## Survey of distance to the site's neighbours and maximum atomic spin moment across point defects in crystals that contain hafnium

The table below lists the distance to the site's neighbours and maximum atomic spin moment of 9 point defects in crystals that contain hafnium, calculated with PBEsol in the unnamed plane-wave code.

```
crystal     crystal structure                      defect  mean distance to neighbours (Å)  max. spin moment of an atom (μB)
ZrHfSi2O8                  Cm                       25% V                            1.941                             0.662
HfSnO4                P-42_1m  Er-doped, cell of 24 atoms                            2.156                             3.103
HfN                 rock salt  Mn-doped, cell of 32 atoms                            2.259                             3.775
ZrHfTi2O8                Cmm2                       25% V                            1.945                             0.738
HfSiO4               I4_1/amd  Au-doped, cell of 48 atoms                            2.275                             0.308
HfO2                   Pca2_1   H-doped, cell of 24 atoms                            2.195                             0.088
ZrHf3Ti2N6               C2/m   V-doped, cell of 24 atoms                            2.178                             0.762
ZrHf3O8                  Pmm2  In-doped, cell of 24 atoms                            2.098                             0.125
MgHfTiO5                 Amm2  Ta-doped, cell of 48 atoms                            1.991                             0.239
```

- Within this set, the maximum atomic spin moment offers no reliable guide to the distance to the site's neighbours.
- Crystals that contain zirconium, 4 in number, show a mean distance to the site's neighbours of 2.040 Å, while the others show 2.175 Å.
- The distance to the site's neighbours ranges from 1.941 Å for ZrHfSi2O8 with 25% V to 2.275 Å for Au-doped HfSiO4.